### Calculated formation energy, Debye temperature and bulk modulus of crystals that contain sulfur

Here we have 8 crystals that contain sulfur. For each one the table gives the formation energy, Debye temperature and bulk modulus. These are calculated values, from PET-MAD-S 1.6+D3(BJ) runs in UPET.

```
crystal,formation energy (eV/atom),elastic Debye temperature (K),bulk modulus (GPa)
Ga2HgS4 (Ama2),-0.71,236,44.7
AlAuSeS (Cc),-0.73,204,33.6
ScAg2AsS4 (P2/m),-0.82,265,78.3
NaBiS2 (Cmmm),-0.97,270,47.5
CaCu2SiSeS3 (Cm),-1.01,260,64.6
Mg3Te2S (I-4m2),-1.24,236,42.6
Zr3HfSi4S4 (I4mm),-1.43,504,129.0
Li2ScBiS4 (C2/m),-1.53,344,50.8
```

In this set, Ga2HgS4 has the highest formation energy: -0.71 eV/atom. Li2ScBiS4 lies at the other end, with -1.53 eV/atom. A rough rule holds in this set. A higher Debye temperature tends to come with a lower formation energy. Treat it as a tendency only. The trend does not hold for every pair. Compare ScAg2AsS4 with Mg3Te2S. The Debye temperature of ScAg2AsS4 is 265 K, that of Mg3Te2S is 236 K. But the formation energy of ScAg2AsS4 is higher, at -0.82 eV/atom against -1.24 eV/atom.